Calculated change in volume per atom and distance to the site's neighbours of point defects in crystals that contain sulfur

We calculated the change in volume per atom and distance to the site's neighbours of 11 point defects in crystals that contain sulfur with r2SCAN+rVV10, using VASP, and collected the results in the table below.

| crystal | crystal structure | defect | change in volume (%) | mean distance to neighbours (Å) |
|---|---|---|---|---|
| Lu4P2S3 | P-6m2 | Si-doped, cell of 27 atoms | 0.96 | 3.08 |
| HfNbS4 | P-3m1 | 25% Bi | 9.18 | 3.03 |
| ZnPbS2 | R3m | Br-doped, cell of 28 atoms | 2.01 | 2.70 |
| Al4TeSe2S | P3m1 | Bi-doped, cell of 32 atoms | 2.48 | 2.68 |
| HfPtSn2S8 | P3m1 | Se-doped, cell of 36 atoms | 0.68 | 2.67 |
| NbW2SnS8 | P-6m2 | Se-doped, cell of 36 atoms | 0.65 | 2.59 |
| PdS | NiAs type | As-doped, +2% biaxial strain in the (0001) plane, cell of 36 atoms | 0.25 | 2.54 |
| Ge4Se3S | Pm | 12.5% Ga | −1.56 | 2.50 |
| TiSnS4 | C2/m | 25% Ga | −1.99 | 2.47 |
| Nb2WMoS8 | Pmm2 | Ta-doped, cell of 24 atoms | 0.22 | 2.45 |
| HfSeS | Cm | 16.7% N | −3.33 | 2.04 |

For the distance to the site's neighbours, the range runs from 2.04 Å for HfSeS with 16.7% N up to 3.08 Å for Si-doped Lu4P2S3. Broadly speaking, the crystals whose change in volume per atom is larger are also the ones whose distance to the site's neighbours is larger. The trend does not hold for Bi-doped Al4TeSe2S and Si-doped Lu4P2S3. The change in volume per atom is 2.48 % for Bi-doped Al4TeSe2S and 0.96 % for Si-doped Lu4P2S3, while the distance to the site's neighbours is 2.68 Å for Bi-doped Al4TeSe2S, which is smaller than the 3.08 Å of Si-doped Lu4P2S3. If we take only the 3 crystals that contain selenium, the mean distance to the site's neighbours is 2.41 Å. For the rest it is 2.69 Å.